For 20 crystals of three elements we have calculated the longitudinal speed of sound, elastic constant C44 and elastic constant C12 with MACE-MPA-0, and the runs were done in MACE 0.3.16. The results are tabulated below.

| crystal | structure | longitudinal speed of sound (km/s) | C44 (GPa) | C12 (GPa) |
|---|---|---|---|---|
| ZrHf5N6 | P-6m2 | 6.1 | 125.95 | 157.64 |
| MnCo5Pd2 | I4/mmm | 5.4 | 113.64 | 74.78 |
| Al2CoMo | P4/mmm | 6.3 | 102.01 | 133.84 |
| BePbN2 | I-42d | 5.4 | 95.09 | 127.11 |
| NbWMo2 | P4/mmm | 6.2 | 89.38 | 269.49 |
| HfIn3N4 | Pm-3m | 5.2 | 80.22 | 122.46 |
| ZrNbRu2 | P4/mmm | 4.9 | 42.00 | 144.08 |
| MnCoPd | P3m1 | 4.6 | 40.55 | 95.29 |
| Sn2SO3 | R-3m | 4.6 | 36.69 | 38.82 |
| Si3GeSn2 | I-4m2 | 5.0 | 34.82 | 39.58 |
| LuYS3 | R32 | 4.7 | 33.28 | 59.16 |
| GaInS3 | P6_3/mmc | 5.2 | 33.15 | 77.89 |
| AlNO4 | I-4 | 6.5 | 31.88 | 12.77 |
| CaZn5O6 | P31m | 5.7 | 31.25 | 99.83 |
| MgHgS2 | P-4m2 | 3.9 | 26.41 | 26.49 |
| TiTaMo2 | Heusler | 4.7 | 24.37 | 115.32 |
| BaAgBi | P6_3/mmc | 2.7 | 19.26 | 23.88 |
| Al2InSb3 | P3m1 | 4.0 | 18.66 | 31.21 |
| MgFeTe2 | P-4m2 | 3.7 | 18.52 | 26.01 |
| Rb2PtH4 | I4/mmm | 2.7 | 7.99 | 14.29 |

The highest elastic constant C12 in the table belongs to NbWMo2 (269.49 GPa), and the lowest to AlNO4 (12.77 GPa). By and large, the elastic constant C12 rises with the elastic constant C44. Crystals whose elastic constant C44 is higher tend to have an elastic constant C12 that is higher. It does not hold for Sn2SO3 against TiTaMo2: elastic constant C44 36.69 GPa against 24.37 GPa, but elastic constant C12 38.82 GPa against 115.32 GPa, so the elastic constant C12 of Sn2SO3 is lower. Mean elastic constant C12: 172.88 GPa for the 3 crystals that contain molybdenum, 68.90 GPa for all the others.